# Calculated Poisson's ratio, elastic constant C11 and bulk modulus for crystals that contain niobium

For 10 crystals that contain niobium, the table gives the Poisson's ratio, elastic constant C11 and bulk modulus. These values come from calculations with PET-MAD-S 1.6, carried out in UPET. The column for mean atomic mass is determined by the formula alone, not by the calculations.

```
crystal    structure  Poisson's ratio  C11 (GPa)  bulk modulus (GPa)  mean atomic mass (u)
Li2NbVO6          R3             0.29      188.3                 103                  25.4
Ta3Nb2        I4/mmm             0.40      151.6                 122                 145.7
NbGe2         I4/mmm             0.13      245.0                 134                  79.4
TiNbB           P3m1             0.31      283.5                 142                  50.5
TaNbGe2       P4/mmm             0.34      222.3                 148                 104.8
TiNb2Si2      P4/mbm             0.22      305.9                 159                  58.0
NbGaN2          P3m1             0.33      330.5                 214                  47.7
Ta2Nb5VN8       P3m1             0.42      254.8                 226                  61.8
NbVRuC         P-6m2             0.36      382.1                 233                  64.2
TaNbN         P4/nmm             0.29      413.3                 244                  96.0
```

No crystal in the table exceeds TaNbN in bulk modulus, which reaches 244 GPa there, and none falls below Li2NbVO6, at 103 GPa. The bulk modulus and the elastic constant C11 tend to move together. A higher bulk modulus usually comes with a higher elastic constant C11, but not in every case. Ta2Nb5VN8 does not fit this tendency: its bulk modulus is higher than that of TiNb2Si2 (226 GPa against 159 GPa), yet its elastic constant C11 is lower (254.8 GPa against 305.9 GPa). Among the crystals, 3 contain nitrogen. Their mean bulk modulus is 228 GPa, whereas that of the others is 149 GPa.